For 12 sheets that contain selenium, the ionisation energy and electron affinity given below were computed with VASP 6.6.1 at the PBE level.

```
crystal      ionisation energy (eV)  electron affinity (eV)
Ga6Te2Se3S                    5.629                   4.021
AlInSe2                       5.740                   4.161
GaSbTe2Se                     5.018                   4.422
PtSeS                         5.880                   4.446
BiAsTe2Se                     5.026                   4.486
Bi2Sb2TeSe5                   5.673                   5.041
ScBiTeSe2                     5.925                   5.046
Hf3SeS5                       6.133                   5.059
Bi4Se3O3                      5.776                   5.064
InBiSe3                       5.770                   5.097
Zr3SeS5                       6.173                   5.230
ZrSn3Se8                      6.043                   5.800
```

The electron affinity ranges from 4.021 eV for Ga6Te2Se3S to 5.800 eV for ZrSn3Se8. Crystals with a larger electron affinity tend to have a higher ionisation energy. This tendency is not without exceptions. Although BiAsTe2Se has the larger electron affinity (4.486 eV against 4.161 eV for AlInSe2), its ionisation energy of 5.026 eV is lower than that of AlInSe2, 5.740 eV.